Minimum direct gaps for crystals that contain oxygen

Listed: 6 crystals that contain oxygen, with their minimum direct gaps from PBE0 calculations in VASP. Before these calculations, the structures had been relaxed with r2SCAN. The mean atomic mass is not a calculated result. It follows from the formula.

\begin{tabular}{lrrr}
\hline
crystal & structure & mean atomic mass (u) & minimum direct gap (eV) \\
\hline
TiGeO4 & P312 & 30.75 & 6.57 \\
ZrHfSi2O8 & P2 & 37.82 & 6.57 \\
ZrAl2PbO6 & I-42m & 44.84 & 4.70 \\
HfTiO4 & Pmmm & 48.39 & 4.20 \\
SrTi2PbO6 & P4/mmm & 48.65 & 4.14 \\
Sr2SnPbO6 & Fm-3m & 59.71 & 2.05 \\
\hline
\end{tabular}

Of the crystals, 3 contain lead. Their mean minimum direct gap is 3.63 eV, against 5.78 eV for the others. In most cases, the crystal with the higher mean atomic mass has the smaller minimum direct gap.